Results for crystals that contain copper, elastic constant C11, minimum optical phonon frequency and elastic constant C12

I calculated the elastic constant C11, minimum optical phonon frequency and elastic constant C12 of 6 crystals that contain copper with rigid-ion Morse in LAMMPS 22 Jul 2025. The results are in the table.

| crystal | C11 (GPa) | min. optical phonon at Γ (cm⁻¹) | C12 (GPa) |
|---|---|---|---|
| Cu2O (Pn-3m) | 105.8 | -32.34 | 113.9 |
| Ti2AlCuO6 (R3) | 356.5 | 102.38 | 142.0 |
| AlCuSn2O6 (R3) | 310.8 | 81.84 | 107.6 |
| AlCuO2 (R-3m) | 288.9 | -83.14 | 107.0 |
| CrCuSn2O6 (R3) | 292.2 | 77.33 | 102.2 |
| Zr2FeCuO6 (R3) | 291.2 | 78.61 | 110.8 |

Crystals with a higher elastic constant C11 mostly have a higher minimum optical phonon frequency as well, though not without exceptions. An exception is AlCuO2: its elastic constant C11 is higher than that of Cu2O (288.9 GPa against 105.8 GPa), yet its minimum optical phonon frequency is lower (-83.14 cm⁻¹ against -32.34 cm⁻¹). Of the crystals, 3 contain aluminium. Their mean elastic constant C11 is 318.7 GPa, that of the others 229.7 GPa. If you see a negative number among the phonon frequencies, that is an imaginary frequency, so the structure would not be stable in this form.